# Crystals that contain lead: volume per atom, bulk modulus and Young's modulus

Table lists 7 crystals that contain lead with volume per atom, bulk modulus and Young's modulus, calculated with r2SCAN in the unnamed plane-wave code.

| crystal | structure | volume per atom (Å³) | bulk modulus (GPa) | Young's modulus (GPa) |
|---|---|---|---|---|
| SnPbO3 | cubic perovskite | 13.5 | 171.24 | 235.85 |
| GePbC2 | P3m1 | 15.0 | 131.44 | 228.42 |
| Ba2TiPbO6 | P4/mmm | 14.3 | 150.11 | 228.21 |
| ZrTiPb2O6 | Cm | 13.8 | 116.87 | 107.66 |
| Sn3PbSeS3 | P4/mmm | 25.8 | 57.61 | 79.95 |
| Pb2SeS | P4/mmm | 28.2 | 54.01 | 76.02 |
| CdCu2PbTeS3 | Cm | 24.1 | 58.70 | 51.19 |

Range of volume per atom: from 13.5 Å³ for SnPbO3 to 28.2 Å³ for Pb2SeS. In most rows a higher bulk modulus goes with a smaller volume per atom. Counterexample: bulk modulus of GePbC2 is higher than that of ZrTiPb2O6 (131.44 GPa, 116.87 GPa), yet the volume per atom of GePbC2 is larger (15.0 Å³, 13.8 Å³).